Calculated Young's modulus, Poisson's ratio, bulk modulus and density of crystals that contain gallium

This table holds calculated Young's modulus, Poisson's ratio, bulk modulus and density for 9 crystals that contain gallium. The calculations used PET-OMAD-S as implemented in UPET 0.3.1.

```
crystal            Young's modulus (GPa)  Poisson's ratio  bulk modulus (GPa)  density (g/cm³)
Ga6SbAsP4 (C222)                     102            0.262                71.0            4.697
Ga3As2P (Imm2)                        99            0.262                69.1            4.954
Al6GaBSb8 (P-42m)                     74            0.274                54.7            4.599
Sc2GaBiN4 (C2/m)                     223            0.277               166.8            7.249
Ga3Ni2 (P-3m1)                       162            0.290               128.5            8.018
GaCuTeSe (Cc)                         65            0.318                59.0            5.862
GaBiSbP (Pmm2)                        38            0.349                41.6            6.641
Y2Ga3InN6 (P31m)                     115            0.360               137.4            5.713
Ga4In3As5N2 (R3m)                     57            0.365                70.6            5.707
```

A higher bulk modulus mostly goes with a higher Young's modulus in this table. Ga4In3As5N2 runs against this: its bulk modulus is higher than that of Al6GaBSb8 (70.6 GPa against 54.7 GPa), yet its Young's modulus is lower (57 GPa against 74 GPa). GaBiSbP sits at the bottom in Young's modulus with 38 GPa. Sc2GaBiN4 sits at the top with 223 GPa.